The Debye temperature, longitudinal speed of sound, minimum optical phonon frequency and density of crystals of three elements from calculation

Listed below are the Debye temperature, longitudinal speed of sound, minimum optical phonon frequency and density of 15 crystals of three elements. All values were calculated with SevenNet-0 in SevenNet 0.13.0.

```
crystal,elastic Debye temperature (K),longitudinal speed of sound (km/s),min. optical phonon at Γ (cm⁻¹),density (g/cm³)
Ca6TiO8 (Fm-3m),595.2,7.6,118,3.2
Mg3HgS4 (P3m1),265.9,4.7,38,3.5
AlGa3S6 (Cm),327.6,5.2,54,3.6
TiSiO4 (Cmmm),900.6,10.1,163,4.2
Ge6SeS5 (P2/m),255.0,3.9,-148,4.4
Sr2I2O (Cmmm),161.4,3.0,21,4.7
In5AsP4 (Imm2),263.1,4.4,55,4.8
NbSiC2 (P6_3mc),537.5,7.6,70,4.9
Zn2TeSe (P3m1),185.1,3.5,44,5.3
ScInO3 (R3c),475.3,6.6,128,5.5
CuPTe2 (P-4m2),117.6,2.9,50,5.5
Ba3Sn2O7 (I4/mmm),386.4,5.3,66,6.5
Lu2Zr2O7 (Fd-3m),473.0,6.2,-35,7.5
MnFe2Co (P3m1),472.3,5.7,93,8.7
TaCd2N3 (C2/m),227.4,3.9,-72,9.6
```

Crystals with a higher longitudinal speed of sound tend to have a higher Debye temperature. The longitudinal speed of sound ranges from 2.9 km/s for CuPTe2 to 10.1 km/s for TiSiO4.

Where a frequency is negative, it stands for an imaginary mode, and the structure is then not stable in this form.